For 10 crystals with the rock-salt structure, the density, lattice parameter a and density of states near the Fermi level were calculated with MS2, using GPAW 26.7.0. The table collects the results.

| crystal | density (g/cm³) | a (Å) | DOS within 0.2 eV of the Fermi level (states/eV per atom) |
|---|---|---|---|
| YBi | 8.0 | 6.27 | 0.147 |
| YSb | 6.0 | 6.16 | 0.136 |
| SnSb | 7.2 | 6.06 | 0.414 |
| YAs | 5.6 | 5.80 | 0.095 |
| YP | 4.4 | 5.67 | 0.078 |
| AuCl | 9.1 | 5.54 | 0.197 |
| ScP | 3.4 | 5.32 | 0.102 |
| LaO | 7.7 | 5.12 | 0.477 |
| TaSi | 10.4 | 5.11 | 0.562 |
| CdO | 8.2 | 4.70 | 0.216 |

The density ranges from 3.4 g/cm³ for ScP to 10.4 g/cm³ for TaSi. In general, the density of states near the Fermi level is higher where the density is higher, though not in every case. The tendency does not hold for AuCl and LaO. The density of AuCl is higher (9.1 g/cm³ against 7.7 g/cm³), but its density of states near the Fermi level is lower (0.197 states/eV per atom against 0.477 states/eV per atom). The density grows step by step along YP 4.4 g/cm³, YAs 5.6 g/cm³, YSb 6.0 g/cm³, YBi 8.0 g/cm³, where a single element moves down its group.